Mean nearest-neighbour distance and density for a set of crystals that contain gold

The 8 crystals that contain gold in the table are listed with their mean nearest-neighbour distance and density. These were obtained from calculations with r2SCAN in the unnamed plane-wave code. The column of mean atomic mass is derived from the formula and is not a result of the calculations.

```
crystal             mean nearest-neighbour distance (Å)  density (g/cm³)  mean atomic mass (u)
Cs2AuPCl6 (P4/mmm)                                 2.68             4.24                 70.65
Ti2CuAuSi4 (P-4m2)                                 2.58             6.74                 58.57
Ga8AuSb (C222)                                     2.63             7.39                 87.65
SrAuAs (P6_3/mmc)                                  2.85             8.03                119.84
Ag6Au7 (R-3m)                                      2.78            13.93                155.85
Au9HgSn2 (C2)                                      2.89            16.26                184.23
NiAu7 (Fm-3m)                                      2.87            17.85                179.69
AuPt7 (Fm-3m)                                      2.80            20.89                195.32
```

In most cases, a crystal whose density is higher also has a higher mean atomic mass. Ti2CuAuSi4 and Cs2AuPCl6 run against this tendency. Ti2CuAuSi4 has the higher density, 6.74 g/cm³ against 4.24 g/cm³, but its mean atomic mass, 58.57 u, is lower than the 70.65 u of Cs2AuPCl6. Density equals mean atomic mass over volume per atom. For Cs2AuPCl6 the mean atomic mass is larger than for Ti2CuAuSi4, but the volume per atom is also larger, 27.674 Å³ against 14.441 Å³, and by a greater factor. Hence Cs2AuPCl6 is the less dense crystal. The highest density belongs to AuPt7 (20.89 g/cm³), the lowest density to Cs2AuPCl6 (4.24 g/cm³).